Below you'll find band gap, mean nearest-neighbour distance, shear modulus and transverse speed of sound for 10 crystals that contain silicon. These are calculated values. I used the unnamed code with LDA.

```
crystal     structure  band gap (eV)  mean nearest-neighbour distance (Å)  shear modulus (GPa)  transverse speed of sound (km/s)
MnCo2Si       Heusler            0.0                                 2.38                121.5                             3.899
Mg2SiGeAs4        I-4            1.1                                 2.41                 27.4                             2.616
CaSiF6          Fm-3m            7.4                                 1.75                 30.4                             3.422
Si7Ge3SnC5         Cm            0.0                                 2.01                 79.6                             4.257
Si7GeSnC7         R3m            0.0                                 1.94                123.5                             5.468
NiRuSi2          P2_1            0.0                                 2.35                107.1                             3.740
WSiGe            Cmme            0.0                                 2.59                178.3                             3.964
Si7SnC8         F-43m            1.4                                 1.89                168.8                             6.522
Si7Ge8Sn        F-43m            0.4                                 2.39                 54.4                             3.549
ZrSi3O8          Cmmm            2.8                                 1.80                159.9                             5.795
```

There is a rough trend. A higher transverse speed of sound mostly comes with a higher shear modulus. Compare Si7Ge3SnC5 with MnCo2Si. Si7Ge3SnC5 has a higher transverse speed of sound (4.257 km/s against 3.899 km/s). Its shear modulus, though, is lower: 79.6 GPa against 121.5 GPa. There is a further exception in Si7GeSnC7 and WSiGe. Si7GeSnC7 has the higher transverse speed of sound (5.468 km/s against 3.964 km/s), but its shear modulus of 123.5 GPa is lower than the 178.3 GPa of WSiGe. WSiGe has the highest shear modulus, at 178.3 GPa. Mg2SiGeAs4 has the lowest, at 27.4 GPa.